Effective electron mass, effective hole mass and band gap of crystals of two elements

Listed: effective electron mass, effective hole mass and band gap of 7 crystals of two elements, computed with PBE in Quantum ESPRESSO. The geometries used here come from an earlier relaxation with PBEsol. The mean atomic mass is not a calculated result. It follows from the formula.

| crystal | electron mass (mₑ) | hole mass (mₑ) | mean atomic mass (u) | band gap (eV) |
|---|---|---|---|---|
| RbCl (CsCl type) | 0.37 | 1.447 | 60.46 | 5.1 |
| AlN (wurtzite) | 0.30 | 0.666 | 20.49 | 4.2 |
| SiC (wurtzite) | 0.36 | 0.726 | 20.05 | 2.3 |
| SiC (zinc blende) | 0.29 | 0.495 | 20.05 | 1.4 |
| CdS (P6_3mc) | 0.13 | 0.318 | 72.23 | 1.2 |
| CdTe (P6_3mc) | 0.06 | 0.163 | 120.00 | 0.8 |
| Si9Ge (I-4m2) | 0.26 | 0.210 | 32.54 | 0.5 |

The largest effective electron mass is found for RbCl (0.37 mₑ), the smallest for CdTe (0.06 mₑ). A tendency is seen: as the effective hole mass rises, the effective electron mass mostly rises with it. The trend is not followed by CdS and Si9Ge. The effective hole mass of CdS is larger (0.318 mₑ, against 0.210 mₑ for Si9Ge), while the effective electron mass of CdS, at 0.13 mₑ, is smaller than the 0.26 mₑ of Si9Ge.